### Calculated volume per atom, density and formation energy of crystals that contain lithium

Below are 15 crystals that contain lithium. Their volume per atom, density and formation energy were computed at the r2SCAN level with VASP. One column is not a calculated result. The mean atomic mass follows from the formula of each crystal.

\begin{tabular}{lrrrrr}
\hline
crystal & structure & volume per atom (Å³) & mean atomic mass (u) & density (g/cm³) & formation energy (eV/atom) \\
\hline
LiIn2Pt & Heusler & 17.6 & 107.92 & 10.207 & -0.600 \\
LiHfAlPd & F-43m & 15.5 & 79.71 & 8.526 & -0.655 \\
Li2TaBiO6 & R3 & 11.0 & 49.98 & 7.540 & -2.162 \\
Li4Ta3NbO12 & R3 & 10.5 & 42.78 & 6.745 & -2.953 \\
Li4V2WMoO8 & P-1 & 8.6 & 33.59 & 6.465 & -2.198 \\
Sr2LiReO6 & Fm-3m & 12.2 & 46.44 & 6.345 & -2.556 \\
Li2VBiO6 & P4/m & 11.1 & 36.98 & 5.512 & -1.696 \\
LiNbSe3 & R-3c & 22.6 & 67.35 & 4.948 & -0.867 \\
LiGaPdF6 & P-31c & 11.3 & 33.01 & 4.843 & -2.373 \\
LiSbS2 & C2/c & 21.2 & 48.21 & 3.777 & -0.790 \\
CaLiSb & P4/nmm & 25.2 & 56.26 & 3.712 & -1.078 \\
Li2CrO4 & Cmcm & 10.7 & 18.55 & 2.888 & -2.085 \\
Li2Se & antifluorite & 17.9 & 30.95 & 2.871 & -1.433 \\
Li3PO4 & I-42m & 9.5 & 14.47 & 2.533 & -2.633 \\
RbLiH2 & P4/mmm & 19.7 & 23.61 & 1.986 & -0.063 \\
\hline
\end{tabular}

There is a general trend between the volume per atom and the formation energy. It is not strict, but a larger volume per atom mostly means a higher formation energy. An example against the trend is Sr2LiReO6 compared with Li2CrO4. With 12.2 Å³ against 10.7 Å³, Sr2LiReO6 has the larger volume per atom. Its formation energy, however, is lower: −2.556 eV/atom against −2.085 eV/atom. Likewise, CaLiSb does not follow the tendency when set beside LiIn2Pt. Its volume per atom of 25.2 Å³ is larger than the 17.6 Å³ of LiIn2Pt. Its formation energy of −1.078 eV/atom is nevertheless lower than the −0.600 eV/atom of LiIn2Pt. Of the crystals in the table, 7 contain oxygen. Their average volume per atom is 10.5 Å³. For the remaining crystals the average is 18.9 Å³. Look at the column for the volume per atom. Its largest entry, 25.2 Å³, is that of CaLiSb. Its smallest entry, 8.6 Å³, is that of Li4V2WMoO8. The calculations describe the crystals, but not whether they can be made. Some of these crystals have never existed outside of calculations.